Calculated effective hole mass and density of crystals that contain oxygen

Calculations with LDA, performed in SIESTA 5.4.2, provide the effective hole mass and density of 17 crystals that contain oxygen, which are shown in the table. The mean atomic mass is derived from the composition given by the formula, not from any calculation. Calculations of this kind do not show whether all of these crystals can be made, and some of them exist only on paper.

| crystal | hole mass (mₑ) | mean atomic mass (u) | density (g/cm³) |
|---|---|---|---|
| ScPO4 (I4_1/amd) | 2.15 | 23.3 | 3.84 |
| V2O5 (C2/c) | 1.90 | 26.0 | 4.41 |
| Na6Cr2BrClO8 (P4mm) | 4.63 | 27.0 | 2.95 |
| ZrTiO4 (P2_1/c) | 2.60 | 33.8 | 5.01 |
| ZrSi2SnSO7 (Cm) | 1.22 | 34.2 | 4.61 |
| SrCaO2 (Pnma) | 1.22 | 39.9 | 4.43 |
| Ca2ScTaO6 (Fm-3m) | 1.20 | 40.2 | 5.40 |
| TaVO5 (P2/m) | 1.95 | 44.6 | 6.24 |
| BaCaZr2O6 (I-42m) | 1.22 | 45.6 | 5.63 |
| Sc2Cd3O6 (R3m) | 0.79 | 47.6 | 5.75 |
| CaZrTiPbO6 (I-4) | 1.22 | 48.2 | 6.56 |
| CaTaNO2 (P4mm) | 0.54 | 53.4 | 7.03 |
| WO3 (P6/mmm) | 1.77 | 58.0 | 6.50 |
| SrTaNO2 (P4mm) | 0.54 | 62.9 | 8.12 |
| Ba3Ta2SnO9 (P-3m1) | 0.51 | 69.1 | 7.73 |
| BaTaNO2 (P4mm) | 0.47 | 72.9 | 8.95 |
| ZrHfPb2O6 (R3m) | 0.72 | 78.0 | 9.26 |

In general, the mean atomic mass is lower where the effective hole mass is larger, with some exceptions. A case that does not fit is that of WO3 and Ca2ScTaO6. The effective hole mass is 1.77 mₑ for WO3 and 1.20 mₑ for Ca2ScTaO6, and the mean atomic mass is 58.0 u and 40.2 u, so the crystal with the larger effective hole mass here has the higher mean atomic mass.